Crystals that contain arsenic: bulk modulus and elastic constant C33

For 11 crystals that contain arsenic, the bulk modulus and elastic constant C33 were calculated with PET-MAD-S 1.6 using UPET, and the results are given below.

| crystal | structure | bulk modulus (GPa) | C33 (GPa) |
|---|---|---|---|
| AlAs | NiAs type | 89.8 | 162 |
| AlBAs2 | P-4m2 | 86.9 | 180 |
| Al4AsP3 | P-4m2 | 76.2 | 117 |
| Mg2MoAs2F | P-6m2 | 75.7 | 162 |
| Al5As2P3 | I-4m2 | 73.9 | 114 |
| Al4In2As5N | P3m1 | 72.2 | 151 |
| Ga2AsP | P-4m2 | 69.3 | 111 |
| AlGa2In3As6 | P3m1 | 60.5 | 131 |
| Mg6As3P | R-3m | 55.2 | 117 |
| AgSn2As2 | R-3m | 50.2 | 67 |
| BeInAs | P6_3/mmc | 38.1 | 30 |

Crystals with a higher elastic constant C33 mostly had a higher bulk modulus as well. AlGa2In3As6 was an exception when compared with Al5As2P3. Its elastic constant C33 was higher, 131 GPa against 114 GPa, and yet its bulk modulus was lower, 60.5 GPa against 73.9 GPa.

A further case was recorded for Al4In2As5N and Al4AsP3: although the elastic constant C33 of Al4In2As5N (151 GPa) was higher than that of Al4AsP3 (117 GPa), the bulk modulus of Al4In2As5N (72.2 GPa) was lower than that of Al4AsP3 (76.2 GPa). Averaged over the 6 crystals that contain aluminium, the bulk modulus was 76.6 GPa. For the remaining crystals the mean was 57.7 GPa. Of all entries, the bulk modulus of AlAs was highest (89.8 GPa), and that of BeInAs was lowest (38.1 GPa).